## The minimum direct gap and surface energy of films with (100) faces from calculations

Below, the table shows the minimum direct gap and surface energy of 13 films with (100) faces, as we calculate them with LDA in GPAW.

| crystal | crystal structure | film | minimum direct gap (eV) | surface energy (J/m²) |
|---|---|---|---|---|
| HfO2(100) | P4_2/nmc | 5.3 Å | 2.45 | 2.114 |
| TiO2(100) | Pbcn | 9.0 Å | 2.44 | 1.603 |
| InHO2(100) | Pmn2_1 | 6.5 Å | 1.93 | 1.363 |
| Al3AsP2(100) | Imm2 | 7.8 Å | 1.56 | 1.008 |
| Ga3Sb2As(100) | I-4m2 | 8.4 Å | 0.43 | 0.672 |
| SiPbO4(100) | Pmn2_1 | 6.0 Å | 0.42 | 0.651 |
| Ga2S3(100) | Imm2 | 12.6 Å | 1.80 | 0.605 |
| Zn3SeS2(100) | Imm2 | 7.6 Å | 2.26 | 0.598 |
| Ag2HgSiTe4(100) | I-42m | 12.4 Å | 0.97 | 0.509 |
| NaAg2SbS4(100) | I-42m | 6.1 Å | 1.29 | 0.421 |
| Bi2Se3(100) | Pnma | 5.8 Å | 1.11 | 0.228 |
| CsPbBr3(100) | I4/mcm | 7.9 Å | 2.46 | 0.169 |
| CO2(100) | P4_12_12 | 6.0 Å | 4.61 | −0.105 |

- The surface energy ranges from −0.105 J/m² for CO2(100) up to 2.114 J/m² for HfO2(100).
- Sorting the crystals by surface energy does not bring the minimum direct gap into any clear order.
- If we split the table, the 5 crystals that contain oxygen reach a mean surface energy of 1.125 J/m², and the rest reach 0.526 J/m².